## Elastic constant C44, density and bulk modulus of crystals of two elements

Below are 19 crystals of two elements with their elastic constant C44, density and bulk modulus. The values come from calculations with PBE, run in GPAW 26.7.0.

```
crystal               C44 (GPa)  density (g/cm³)  bulk modulus (GPa)
ZnAu (CsCl type)          46.06            13.43                 118
TaGe (I4_1md)             34.39            11.62                 158
RuGe (P2_13)             111.34             9.88                 173
CuMo (P4/mmm)            115.87             9.52                 197
NiCu3 (Cu3Au type)        79.59             8.84                 154
AlRh (CsCl type)         105.18             7.91                 192
TiAg (CsCl type)          66.04             7.32                 111
NaPb (CsCl type)          19.46             6.70                  24
Ti3Ag (Cu3Au type)        32.20             6.09                 115
CdSe (P3_221)             19.03             6.07                  36
WSe3 (ReO3 type)          15.74             5.79                  77
Ti2Ni (antifluorite)       8.05             5.13                 122
InP (R-3m)                25.57             4.57                  53
ZrAl3 (Cu3Au type)        73.32             4.14                 104
Li2Ag (P6/mmm)             8.30             4.10                  34
InF3 (ReO3 type)          14.49             3.91                  86
Na2Te (P6_3/mmc)          10.36             3.39                  20
YBr3 (ReO3 type)           6.83             3.14                  29
ZnCl2 (I-42d)              8.69             2.69                   8
```

The largest value of the elastic constant C44 is 115.87 GPa, for CuMo. The smallest is 6.83 GPa, for YBr3. The elastic constant C44 and the density tend to rise together. A higher elastic constant C44 mostly goes with a higher density. The tendency does not hold for ZrAl3 and NaPb. The elastic constant C44 of ZrAl3 is higher (73.32 GPa, against 19.46 GPa for NaPb). Its density is lower (4.14 g/cm³, against 6.70 g/cm³). Compare also AlRh with ZnAu. AlRh has the higher elastic constant C44 of the two (105.18 GPa and 46.06 GPa). Even so, the density of AlRh is lower: 7.91 g/cm³, against 13.43 g/cm³ for ZnAu.